### Mean nearest-neighbour distance and density of states near the Fermi level in crystals of space group P6/mmm

Listed here are 10 crystals of space group P6/mmm with their mean nearest-neighbour distance and density of states near the Fermi level, as calculated with r2SCAN+rVV10 in VASP 6.6.1. Of the quantities listed, only the mean atomic mass is not a calculated value, because it is given by the formula.

```
crystal   mean nearest-neighbour distance (Å)  mean atomic mass (u)  DOS within 0.2 eV of the Fermi level (states/eV per atom)
HfB2                                     2.04                  66.7                                                       0.10
TaB2                                     2.00                  67.5                                                       0.32
LaGa2Pt3                                 2.68                 143.9                                                       0.32
NbB2                                     2.01                  38.2                                                       0.32
CuSn                                     2.70                  91.1                                                       0.38
MoB2                                     1.96                  39.2                                                       0.47
SnSb                                     3.06                 120.2                                                       0.48
RbLi4La                                  3.31                  42.0                                                       0.79
SrPd5                                    2.76                 103.3                                                       0.88
BaPd5                                    2.78                 111.6                                                       0.89
```

I find the highest density of states near the Fermi level for BaPd5 and the lowest for HfB2, at 0.89 states/eV per atom and 0.10 states/eV per atom respectively. On the whole, the mean nearest-neighbour distance is larger where the density of states near the Fermi level is higher. The tendency does not hold for MoB2 and HfB2: with 0.47 states/eV per atom the density of states near the Fermi level of MoB2 is higher than the 0.10 states/eV per atom of HfB2, while the mean nearest-neighbour distance of MoB2, 1.96 Å, is smaller than that of HfB2, 2.04 Å. SrPd5 and SnSb depart from the tendency as well. Although SrPd5 has the higher density of states near the Fermi level of the two (0.88 states/eV per atom versus 0.48 states/eV per atom), its mean nearest-neighbour distance (2.76 Å) is smaller than that of SnSb (3.06 Å). I compared the 4 crystals that contain boron with the remainder. Their mean density of states near the Fermi level is 0.30 states/eV per atom, that of the others 0.62 states/eV per atom.